**Table of density and electron mean free path at 300 K for crystals that contain titanium**

For 14 crystals that contain titanium, the table gives the density and electron mean free path at 300 K as calculated with r2SCAN in the unnamed plane-wave code.

| crystal | density (g/cm³) | electron mean free path at 300 K (nm) |
|---|---|---|
| Ti5Ir3 (P4/mmm) | 11.183 | 5.66 |
| Ti3N2 (R-3m) | 5.113 | 5.37 |
| Ti2GaN (P6_3/mmc) | 5.782 | 7.59 |
| HfTiN2 (P4/mmm) | 9.896 | 2.85 |
| TiTaMo4 (Cmmm) | 10.594 | 14.86 |
| TiTaC2 (R-3m) | 9.860 | 6.26 |
| HfTiN2 (R3m) | 7.935 | 4.96 |
| Ti2NbCN2 (P3m1) | 6.257 | 2.90 |
| Ti2MoSi6 (C222) | 4.850 | 14.50 |
| TiGe2 (P6_222) | 6.775 | 7.11 |
| Ti3Pt (Pm-3n) | 8.881 | 1.52 |
| Ti3VC4 (I4/mmm) | 5.143 | 4.80 |
| TiVIrMo (F-43m) | 11.139 | 18.70 |
| TiP (NiAs type) | 4.131 | 4.51 |

In this table, the density and the electron mean free path at 300 K show no clear relation. Mean electron mean free path at 300 K: 16.02 nm for the 3 crystals that contain molybdenum, 4.87 nm for the rest. The density is almost equal for Ti5Ir3 and TiVIrMo, at 11.183 g/cm³ and 11.139 g/cm³. Their electron mean free path at 300 K differs clearly: 5.66 nm against 18.70 nm.